### Calculated maximum atomic spin moment and density of states near the Fermi level for point defects in crystals that contain iron

Calculated values of maximum atomic spin moment and density of states near the Fermi level for 13 point defects in crystals that contain iron follow. All runs used PBEsol in GPAW.

| crystal | crystal structure | defect | max. spin moment of an atom (μB) | DOS within 0.4 eV of the Fermi level (states/eV per atom) |
|---|---|---|---|---|
| LuFe2 | cubic Laves | Zn-doped, cell of 24 atoms | 1.8 | 0.95 |
| KFe2As2 | I4/mmm | K vacancy, cell of 24 atoms | 1.2 | 0.81 |
| FeHO2 | Pnma | 12.5% N | 1.0 | 0.48 |
| Fe2PtRu | P4/mmm | Ag-doped, cell of 32 atoms | 2.5 | 1.00 |
| SrFeO2 | P4/mmm | Bi-doped, cell of 32 atoms | 3.0 | 0.45 |
| MnFe2Ni9 | P4/mmm | 5.56% Li | 3.1 | 0.82 |
| ScFe2 | P6_3/mmc | 4.17% Cu | 1.5 | 0.97 |
| TaFe2 | cubic Laves | Fe-on-Ta antisite, cell of 24 atoms | 2.3 | 1.23 |
| FeCoNiPd | Pmmm | 25% Au | 2.9 | 0.81 |
| Fe2CoNi | Pmmm | 12.5% Ru | 2.4 | 1.21 |
| FeSe | NiAs type | 25% As | 1.4 | 1.04 |
| Fe3Si | Fm-3m | Al-doped, cell of 32 atoms | 2.4 | 0.87 |
| Fe | bcc | 6.25% Ta | 2.4 | 0.84 |

There is no evident relation between maximum atomic spin moment and density of states near the Fermi level in these data. Averaged over the 3 crystals that contain nickel, the maximum atomic spin moment is 2.8 μB. The remaining crystals average 1.9 μB.